### Films that contain titanium: work function and density of states near the Fermi level

Listed: work function and density of states near the Fermi level of 11 films that contain titanium, computed with WC in Quantum ESPRESSO. The crystal structures had been relaxed with a different method, r2SCAN, before these calculations.

| crystal | crystal structure | film | work function (eV) | DOS within 0.2 eV of the Fermi level (states/eV per atom) |
|---|---|---|---|---|
| TiC(001) | rock salt | 10.7 Å | 4.65 | 0.158 |
| TiAl2(001) | I4_1/amd | 12.1 Å | 4.31 | 0.490 |
| TiGe2(010) | Fddd | 10.7 Å | 4.62 | 0.523 |
| TiAu4(110) | I4/m | 13.7 Å | 5.10 | 0.546 |
| TiVCN(110) | P4/mmm | 10.4 Å | 3.79 | 0.586 |
| TiSb2(101) | I4/mcm | 10.8 Å | 4.31 | 0.660 |
| TiAlNi2(110) | Heusler | 8.2 Å | 4.29 | 0.722 |
| TiMoSi2(100) | Pmn2_1 | 7.9 Å | 4.38 | 0.731 |
| TiCoSiGe(100) | Pmn2_1 | 5.7 Å | 4.49 | 0.792 |
| Ti2Mo3(100) | C2/m | 19.0 Å | 3.48 | 1.076 |
| TiMo(010) | Cmmm | 11.6 Å | 4.67 | 1.237 |

Of all entries, TiAu4(110) has the largest work function (5.10 eV) and Ti2Mo3(100) the smallest (3.48 eV). The work function and the density of states near the Fermi level vary independently of each other in this set, as far as can be seen. Similar work function does not imply similar density of states near the Fermi level, as shown by TiGe2(010) (4.62 eV, 0.523 states/eV per atom) and TiMo(010) (4.67 eV, 1.237 states/eV per atom).